**Elastic constant C11 and volume per atom for crystals that contain phosphorus**

The elastic constant C11 and volume per atom of 19 crystals that contain phosphorus were calculated with PET-OMat-S+D3(BJ) in UPET and are listed below.

```
crystal,C11 (GPa),volume per atom (Å³)
GaIn2B3P3N3 (P31m),268.4,13.05
LiZnP (half-Heusler),146.7,14.95
LuNiP (half-Heusler),256.1,16.05
AlBP2 (P-6m2),209.7,19.25
Be2PI (P3m1),136.1,19.59
GaAlP2 (R3m),160.1,20.22
AlGa7As6P2 (R3),131.0,20.32
P2Se3 (R-3m),96.2,20.49
Al5AsP4 (I-4),135.8,20.72
Al5As2P3 (R3m),149.2,21.22
Al2AsP (R3m),146.6,21.46
Al4GaAs4P (R3m),137.3,22.26
Ga3In2P5 (R3m),128.9,22.30
InPS4 (I-4),36.3,23.59
Al3In3As5P (P3m1),109.2,25.05
Ga4In4Sb4As3P (P3m1),89.9,28.30
BaCd2AsP (P4mm),79.9,29.47
BaPb2P2 (P-3m1),56.4,29.98
BaSr2AsP (P4mm),40.1,40.12
```

The highest elastic constant C11 belongs to GaIn2B3P3N3, at 268.4 GPa. The lowest belongs to InPS4, at 36.3 GPa. Volume per atom and elastic constant C11 mostly run opposite: a larger volume per atom usually means a lower elastic constant C11. Counterexample: Al5As2P3 and Be2PI. Volume per atom: 21.22 Å³ and 19.59 Å³. Elastic constant C11: 149.2 GPa and 136.1 GPa. So Al5As2P3 has the larger volume per atom and yet the higher elastic constant C11. Average elastic constant C11 of the 3 crystals that contain barium: 58.8 GPa. Of the others: 146.1 GPa. Some of these crystals exist only on paper, and calculations of this kind do not show which of them can be made.